### Table of mean nearest-neighbour distance and density for crystals that contain germanium

Calculations with PET-OMAD-S in UPET 0.3.1 gave the mean nearest-neighbour distance and density of 7 crystals that contain germanium. The table shows the results. The mean atomic mass is not a calculated result. It follows from the formula.

<table>
<tr><th>crystal</th><th>mean nearest-neighbour distance (Å)</th><th>mean atomic mass (u)</th><th>density (g/cm³)</th></tr>
<tr><td>Al6SiGe (P-6m2)</td><td>2.79</td><td>32.83</td><td>3.386</td></tr>
<tr><td>Mg2Ge (P-62m)</td><td>2.75</td><td>40.41</td><td>3.395</td></tr>
<tr><td>MgGeSb2 (P3m1)</td><td>2.67</td><td>85.11</td><td>4.482</td></tr>
<tr><td>Zn4Si3GeN8 (P-4)</td><td>1.83</td><td>33.15</td><td>5.245</td></tr>
<tr><td>CaCdGe (P-62m)</td><td>2.86</td><td>75.04</td><td>5.590</td></tr>
<tr><td>Ti3Mo3Ge5 (Cm)</td><td>2.45</td><td>72.24</td><td>6.876</td></tr>
<tr><td>W2SiGeTe8 (Pmmm)</td><td>2.69</td><td>124.10</td><td>7.407</td></tr>
</table>

In this table, the density of W2SiGeTe8 is the highest, at 7.407 g/cm³. That of Al6SiGe is the lowest, at 3.386 g/cm³. The density and the mean atomic mass tend to rise together. A higher density usually goes with a higher mean atomic mass.

Ti3Mo3Ge5 and MgGeSb2 break the pattern. The density is 6.876 g/cm³ for Ti3Mo3Ge5 and 4.482 g/cm³ for MgGeSb2. The mean atomic mass is 72.24 u for Ti3Mo3Ge5 and 85.11 u for MgGeSb2, so that of Ti3Mo3Ge5 is lower. MgGeSb2 is less dense than Ti3Mo3Ge5, although its atoms are heavier. The reason is that they take up more room: 31.536 Å³ per atom against 17.446 Å³.